We calculate the maximum zone-centre phonon frequency without LO shift, volume per atom and formation energy of 19 crystals of space group Pmm2 with SevenNet-l3i5, using SevenNet, and collect the results below.

| crystal | max. phonon at Γ, no LO shift (cm⁻¹) | volume per atom (Å³) | formation energy (eV/atom) |
|---|---|---|---|
| CoPtW2 | 205.2 | 14.6 | -0.07 |
| CaSn2PbO6 | 711.4 | 14.0 | -1.73 |
| TiAlCoCu | 370.2 | 13.2 | -0.23 |
| TaNb3As2P2 | 340.5 | 17.0 | -0.80 |
| BaZrNbPbO6 | 638.5 | 14.7 | -2.56 |
| FeCoNi | 264.8 | 11.1 | -0.03 |
| Ba2ZrTiSe6 | 251.3 | 28.3 | -1.51 |
| SiGe7 | 336.9 | 23.3 | 0.00 |
| Nb2CN | 596.0 | 11.5 | -0.75 |
| LiZr2AlO6 | 784.4 | 13.3 | -2.76 |
| AlCu6Si | 306.6 | 12.2 | -0.14 |
| HfTiPb2O6 | 687.9 | 13.9 | -2.44 |
| Li2ScTa | 395.0 | 19.0 | 0.36 |
| LiTi2AlO6 | 938.5 | 13.3 | -2.72 |
| Al4NiAg2Ir | 339.5 | 15.5 | -0.49 |
| Mg3AsP | 313.5 | 23.2 | -0.58 |
| KScTi2O6 | 763.3 | 12.9 | -2.96 |
| ZrPd6Mo | 194.8 | 16.0 | -0.40 |
| LiHf2AlO6 | 819.2 | 12.9 | -2.90 |

Crystals with a higher maximum zone-centre phonon frequency without LO shift mostly have a lower formation energy. The trend fails for Li2ScTa against Ba2ZrTiSe6: Li2ScTa leads in maximum zone-centre phonon frequency without LO shift (395.0 cm⁻¹ against 251.3 cm⁻¹), but its formation energy is higher (0.36 eV/atom against -1.51 eV/atom). Crystals that contain oxygen, 7 in all, average 763.3 cm⁻¹ in maximum zone-centre phonon frequency without LO shift, against 326.2 cm⁻¹ for the remainder. Moving one element down its group, the maximum zone-centre phonon frequency without LO shift shows no steady trend: LiTi2AlO6 938.5 cm⁻¹, LiZr2AlO6 784.4 cm⁻¹, LiHf2AlO6 819.2 cm⁻¹. LiTi2AlO6 tops the table in maximum zone-centre phonon frequency without LO shift with 938.5 cm⁻¹. ZrPd6Mo sits at the bottom with 194.8 cm⁻¹. Calculations of this kind do not show whether all of these crystals can be made, and some of them exist only on paper.